**Films with (001) faces: work function and density of states near the Fermi level**

All values in the following table come from PW91 calculations in VASP and give the work function and density of states near the Fermi level of 11 films with (001) faces. The crystal structures used here had been relaxed beforehand with PBE.

| crystal | crystal structure | film | work function (eV) | DOS within 0.2 eV of the Fermi level (states/eV per atom) |
|---|---|---|---|---|
| Au(001) | bcc | 8.3 Å | 4.96 | 0.32 |
| NbC(001) | rock salt | 4.5 Å | 3.38 | 0.38 |
| GaW4S8(001) | F-43m | 4.9 Å | 4.42 | 0.41 |
| MgAl2Cu(001) | Cmcm | 10.7 Å | 4.24 | 0.48 |
| AlNi(001) | Pmmn | 10.2 Å | 3.86 | 0.58 |
| Ni3Sn4(001) | C2/m | 15.3 Å | 4.34 | 0.59 |
| FeB(001) | Pnma | 8.0 Å | 4.76 | 0.69 |
| Fe2Ni(001) | I4/mmm | 22.2 Å | 4.65 | 0.89 |
| TiSe(001) | Pnma | 15.7 Å | 3.98 | 0.93 |
| Co(001) | – | 12 Å, Co at the surface | 4.69 | 1.25 |
| Fe2Co5(001) | – | 12 Å, Fe at the surface | 4.72 | 1.27 |

No clear trend links the density of states near the Fermi level to the work function in the data shown here. The 3 crystals that contain iron have a mean density of states near the Fermi level of 0.95 states/eV per atom, while the others average 0.62 states/eV per atom. The density of states near the Fermi level ranges from 0.32 states/eV per atom for Au(001) up to 1.27 states/eV per atom for Fe2Co5(001).